Calculated mean nearest-neighbour distance and density of crystals that contain arsenic

I calculated the mean nearest-neighbour distance and density of 7 crystals that contain arsenic with PBEsol+D3(BJ) in VASP 6.6.1 and list the results in the table below.

```json
[
  {"crystal": "RbZn4As3", "structure": "P4/mmm", "mean nearest-neighbour distance (Å)": 2.612, "density (g/cm³)": 5.8},
  {"crystal": "In2AsP", "structure": "P3m1", "mean nearest-neighbour distance (Å)": 2.549, "density (g/cm³)": 5.4},
  {"crystal": "In2AsP", "structure": "R3m", "mean nearest-neighbour distance (Å)": 2.546, "density (g/cm³)": 5.4},
  {"crystal": "AlIn3As4", "structure": "P-43m", "mean nearest-neighbour distance (Å)": 2.511, "density (g/cm³)": 5.4},
  {"crystal": "Al2In2SbAs3", "structure": "Pm", "mean nearest-neighbour distance (Å)": 2.500, "density (g/cm³)": 5.0},
  {"crystal": "Al2In4As5P", "structure": "P3m1", "mean nearest-neighbour distance (Å)": 2.497, "density (g/cm³)": 5.1},
  {"crystal": "ZnCdAsBr", "structure": "R3m", "mean nearest-neighbour distance (Å)": 2.472, "density (g/cm³)": 5.1}
]
```

As a rule, though not without exceptions, the crystals with a higher density are also those whose mean nearest-neighbour distance is larger. An exception is found for ZnCdAsBr and Al2In2SbAs3: the density of ZnCdAsBr is higher (5.1 g/cm³ against 5.0 g/cm³), yet its mean nearest-neighbour distance is smaller (2.472 Å against 2.500 Å). The mean nearest-neighbour distance ranges from 2.472 Å for ZnCdAsBr to 2.612 Å for RbZn4As3.